Here, 11 films with (111) faces are listed with their surface energy, work function and density of states near the Fermi level. Each value was computed with LDA in VASP.

| crystal | crystal structure | film | surface energy (J/m²) | work function (eV) | DOS within 0.2 eV of the Fermi level (states/eV per atom) |
|---|---|---|---|---|---|
| Sn(111) | fcc | 8.2 Å | 0.5 | 3.9 | 0.61 |
| Li3Sb(111) | Cu3Au type | 11.8 Å | 0.5 | 4.1 | 0.41 |
| W(111) | bcc | 7.4 Å | 4.1 | 4.6 | 0.82 |
| YB6(111) | Pm-3m | 9.3 Å | 1.7 | 4.6 | 0.08 |
| InPd3(111) | Cu3Au type | 9.1 Å | 1.5 | 5.1 | 0.79 |
| CoSi2(111) | fluorite | 12.2 Å | 1.8 | 5.2 | 0.51 |
| Ru(111) | fcc | 13.0 Å | 2.9 | 5.4 | 1.22 |
| Ni(111) | fcc | 4.0 Å | 2.5 | 5.5 | 1.93 |
| FeNi3(111) | Cu3Au type | 8.0 Å | 2.5 | 5.5 | 0.88 |
| ZnPt3(111) | Cu3Au type | 4.5 Å | 1.9 | 5.6 | 1.02 |
| Au(111) | fcc | 11.7 Å | 1.1 | 5.6 | 0.30 |

When the surface energy is higher, the density of states near the Fermi level is usually higher too. Comparing YB6(111) and Sn(111) shows an exception. The surface energy is higher for YB6(111) (1.7 J/m²) than for Sn(111) (0.5 J/m²). The density of states near the Fermi level, however, is lower for YB6(111) (0.08 states/eV per atom) than for Sn(111) (0.61 states/eV per atom). Likewise, W(111) and Ni(111) go against the tendency. The surface energy is higher for W(111) (4.1 J/m²) than for Ni(111) (2.5 J/m²). The density of states near the Fermi level of W(111) (0.82 states/eV per atom) is nevertheless lower than that of Ni(111) (1.93 states/eV per atom). The table spans values of the density of states near the Fermi level from 0.08 states/eV per atom to 1.93 states/eV per atom. The top value is found for Ni(111). The bottom value is found for YB6(111).